**Calculated maximum atomic spin moment and density of states near the Fermi level of point defects in crystals that contain vanadium**

This data set lists the maximum atomic spin moment and density of states near the Fermi level of 19 point defects in crystals that contain vanadium. All values were calculated with PBE in VASP 6.6.1.

\begin{tabular}{lrrrr}
\hline
crystal & crystal structure & defect & max. spin moment of an atom (μB) & DOS within 0.4 eV of the Fermi level (states/eV per atom) \\
\hline
ZrTi2VC4 & Pmmm & Mn-doped, cell of 32 atoms & 2.30 & 0.30 \\
Ta2NbVO8 & Cmm2 & Nb-on-Ta antisite (site 1 of 2), cell of 24 atoms & 2.18 & 0.44 \\
Zr3VN4 & Pm-3m & Mo-doped, cell of 32 atoms & 1.93 & 0.36 \\
VFeB2 & Amm2 & Al-doped, cell of 28 atoms & 1.79 & 0.55 \\
Ca3VAs2C & P-6m2 & As-on-C antisite, cell of 28 atoms & 1.66 & 0.65 \\
VPt3 & Cu3Au type & W-doped, cell of 32 atoms & 1.61 & 1.03 \\
TiVSi4 & P2\_1/m & Cr-doped, cell of 24 atoms & 1.53 & 0.48 \\
VMnAlC & P-6m2 & 25\% Sn & 1.50 & 0.78 \\
Ta3VO8 & Cmmm & Ta vacancy (site 2 of 2), cell of 23 atoms & 1.26 & 0.23 \\
VTl2CS & P-6m2 & 12.5\% Pb & 1.20 & 0.55 \\
VFeCoSi & F-43m & Co-on-Fe antisite, cell of 32 atoms & 1.09 & 0.64 \\
TaVO4 & Cmmm & Ta vacancy, cell of 23 atoms & 1.00 & 0.24 \\
VNiSi & P-62m & 16.7\% Sb & 0.70 & 0.94 \\
ScV2BrN2 & P-6m2 & Se-doped, cell of 24 atoms & 0.55 & 0.71 \\
Nb2VN3 & P-6m2 & N vacancy (next to 3 Nb and 3 V), cell of 23 atoms & 0.25 & 0.40 \\
ZrTiVN3 & P3m1 & Zr-on-V antisite, cell of 24 atoms & 0.20 & 0.47 \\
VWC2 & Pmm2 & 25\% B & 0.05 & 0.79 \\
VSi3C4 & P3m1 & N-doped, cell of 32 atoms & 0.00 & 0.27 \\
V3Ga & Pm-3n & 25\% Hg & 0.00 & 1.32 \\
\hline
\end{tabular}

Across these entries, density of states near the Fermi level does not follow maximum atomic spin moment in any obvious way. Splitting the table, the 3 crystals that contain tantalum average 0.30 states/eV per atom in density of states near the Fermi level, and the remainder 0.64 states/eV per atom. V3Ga with 25% Hg has the highest density of states near the Fermi level of all entries, at 1.32 states/eV per atom. At the other end is the Ta vacancy in Ta3VO8, with 0.23 states/eV per atom.